For 16 films with (100) faces, the surface energy and mean nearest-neighbour distance below were calculated with SevenNet-0+D3(BJ) in SevenNet.

```
crystal          crystal structure    film  surface energy (J/m²)  mean nearest-neighbour distance (Å)
GaPO4(100)                     I-4   9.9 Å                  0.910                                1.593
YNbO4(100)                    P2_1  10.2 Å                  1.197                                2.022
Sc3Al2N5(100)                 C2/m  13.2 Å                  3.034                                2.039
SiO2(100)                 P4_12_12  10.1 Å                  1.902                                1.610
BeO(100)                  P4_2/mnm  11.5 Å                  1.232                                1.581
HfSiO4(100)                  I-4m2   3.7 Å                  0.842                                1.777
Sc4AlN5(100)                  C2/m  18.2 Å                  3.620                                2.110
SiGeO4(100)                 Pmn2_1   5.6 Å                  1.102                                1.723
SnO2(100)                 I4_1/amd   6.0 Å                  1.150                                2.022
TiO2(100)                 P4_2/mnm  11.6 Å                  1.027                                1.882
NbPO5(100)                  P4/nmm   9.7 Å                  1.302                                1.614
SrSnN2(100)                 P4/nmm   4.0 Å                  0.936                                2.154
FeTeSe(100)                 Pmn2_1   5.6 Å                  1.099                                2.284
BPS4(100)                      I-4  13.2 Å                  0.571                                1.934
Ga2In3Sb5(100)                  C2  15.1 Å                  0.614                                2.760
Sc3AlIn2N6(100)               C2/m   6.8 Å                  1.056                                2.138
```

No clear link between surface energy and mean nearest-neighbour distance appears in these data. SiGeO4(100) and FeTeSe(100) nearly match in surface energy (1.102 J/m², 1.099 J/m²). In mean nearest-neighbour distance they clearly do not (1.723 Å, 2.284 Å).